# The change in volume per atom and distance to the site's neighbours of gallium-doped crystals

Using r2SCAN+SOC in the unnamed plane-wave code, the change in volume per atom and distance to the site's neighbours were calculated for 20 gallium-doped crystals, and these values make up the table below.

```
crystal     crystal structure                      defect  change in volume (%)  mean distance to neighbours (Å)
Cu2ZnSnS4                 I-4  Ga-doped, cell of 40 atoms                  2.27                           2.3114
CdSe              zinc blende  Ga-doped, cell of 32 atoms                 -0.18                           2.4802
Mo3Sn                   Pm-3n  Ga-doped, cell of 32 atoms                 -1.08                           2.7806
TaC                 rock salt  Ga-doped, cell of 54 atoms                 -0.20                           2.2106
CuSn                NiAs type  Ga-doped, cell of 32 atoms                 -1.24                           2.6215
YB4                    P4/mbm  Ga-doped, cell of 40 atoms                  4.11                           1.9673
BN                   wurtzite  Ga-doped, cell of 72 atoms                  2.31                           1.7915
MgZn3O4                    Pm  Ga-doped, cell of 32 atoms                  0.83                           1.8788
CoPtO2                   R-3m  Ga-doped, cell of 28 atoms                 -0.19                           2.0234
ZnGeO3                    R3c  Ga-doped, cell of 40 atoms                  0.87                           1.9840
In2Pt            antifluorite  Ga-doped, cell of 24 atoms                 -1.20                           2.6799
Zn3P2                P4_2/nmc  Ga-doped, cell of 40 atoms                  0.37                           2.4295
V3Si                    Pm-3n  Ga-doped, cell of 32 atoms                  0.64                           2.6669
AgInTe2                 P-4m2  Ga-doped, cell of 32 atoms                 -1.26                           2.6689
Zr2TaSiC4                P3m1  Ga-doped, cell of 32 atoms                  1.04                           2.1747
MgGeP2                  I-42d  Ga-doped, cell of 40 atoms                  0.12                           2.3565
ZnCu2GeSe4              I-42m  Ga-doped, cell of 32 atoms                  1.07                           2.4453
InRh                CsCl type  Ga-doped, cell of 32 atoms                 -1.03                           2.6906
SiGe4Sn                  P3m1  Ga-doped, cell of 24 atoms                  0.07                           2.4573
YSi2                 I4_1/amd  Ga-doped, cell of 54 atoms                  0.20                           2.3885
```

- There is a tendency in the table for a larger change in volume per atom to go together with a smaller distance to the site's neighbours, even if not every crystal fits it.
- An example that breaks the trend is Ga-doped V3Si, whose change in volume per atom of 0.64 % is larger than the -0.20 % of Ga-doped TaC, but whose distance to the site's neighbours of 2.6669 Å is larger than the 2.2106 Å of Ga-doped TaC.
- The two ends of the range of distance to the site's neighbours are Ga-doped Mo3Sn, with the largest distance to the site's neighbours of 2.7806 Å, and Ga-doped BN, with the smallest distance to the site's neighbours of 1.7915 Å.
- Among the 3 crystals that contain oxygen, the distance to the site's neighbours averages 1.9621 Å, whereas the other crystals average 2.4189 Å.